**Notes on point defects in crystals that contain tellurium: maximum gap near the Fermi level and defect formation energy**

Calculations with LDA in Quantum ESPRESSO give the maximum gap near the Fermi level and defect formation energy of 9 point defects in crystals that contain tellurium. The table collects the results.

\begin{tabular}{lrrrr}
\hline
crystal & crystal structure & defect & max. gap near the Fermi level (eV) & defect formation energy (eV) \\
\hline
BaTe & rock salt & Ba vacancy, cell of 31 atoms & 1.460 & 2.64 \\
CdTe & zinc blende & Te vacancy, cell of 31 atoms & 0.993 & 2.25 \\
CdHgTeSe & P3m1 & Se vacancy, cell of 35 atoms & 0.212 & 1.97 \\
GeBiSbTe4 & – & Te vacancy (next to 3 Bi and 3 Ge), sheet, cell of 27 atoms & 0.368 & 1.62 \\
Sb4Te3S3 & C2/m & Te vacancy (3-fold site), cell of 29 atoms & 0.268 & 1.34 \\
MgZnCdHgTe4 & I-4 & Zn-on-Mg antisite, cell of 32 atoms & 0.587 & 0.94 \\
Ge2TeS & Cm & Ge vacancy (site 1 of 2), cell of 35 atoms & 0.538 & 0.74 \\
MgTe & zinc blende & Li interstitial, cell of 33 atoms & 2.352 & 0.51 \\
GeSb2Te3Se & – & Te-on-Se antisite, sheet, cell of 28 atoms & 0.273 & 0.22 \\
\hline
\end{tabular}

The maximum gap near the Fermi level reaches its maximum for the Li interstitial in MgTe and its minimum for the Se vacancy in CdHgTeSe. The two values are 2.352 eV and 0.212 eV. For these crystals, the defect formation energy and the maximum gap near the Fermi level appear to be unrelated. On average, the maximum gap near the Fermi level is 0.303 eV for the 3 crystals that contain antimony, and 1.024 eV for the rest. The defect energies are for neutral defects. Atoms are taken to be exchanged with the pure elements.